### Calculated longitudinal speed of sound, transverse speed of sound and effective electron mass of crystals that contain sulfur

The following table reports the longitudinal speed of sound, transverse speed of sound and effective electron mass of 10 crystals that contain sulfur. All values were computed at the LDA level with SIESTA 5.4.2.

```
crystal       structure  longitudinal speed of sound (km/s)  transverse speed of sound (km/s)  electron mass (mₑ)
LiAuS2             Pnnm                                3.42                             1.535                 0.7
AlGaS3              R32                                6.67                             3.532                 0.4
Mg2TeS               Cm                                4.20                             1.955                 0.2
Al2CuAgS4           I-4                                5.67                             2.656                 0.2
ZnAlCdAgS4          I-4                                4.99                             2.281                 0.2
ZnS         zinc blende                                5.49                             2.842                 0.2
AgGaS2            I-42d                                4.65                             2.051                 0.1
NaCuS            P4/nmm                                5.23                             2.906                 0.1
MgHgS2           P6_3mc                                4.04                             1.746                 0.1
ZnHgS2           P6_3mc                                3.98                             1.855                 0.1
```

The data suggest that the longitudinal speed of sound is generally higher in crystals whose transverse speed of sound is higher. An exception is NaCuS: its transverse speed of sound (2.906 km/s) is higher than that of Al2CuAgS4 (2.656 km/s), yet its longitudinal speed of sound (5.23 km/s) is lower than that of Al2CuAgS4 (5.67 km/s). The 3 crystals that contain aluminium have a mean longitudinal speed of sound of 5.78 km/s, compared with 4.43 km/s for the remainder. Of all entries, AlGaS3 shows the highest longitudinal speed of sound, 6.67 km/s, and LiAuS2 the lowest, 3.42 km/s.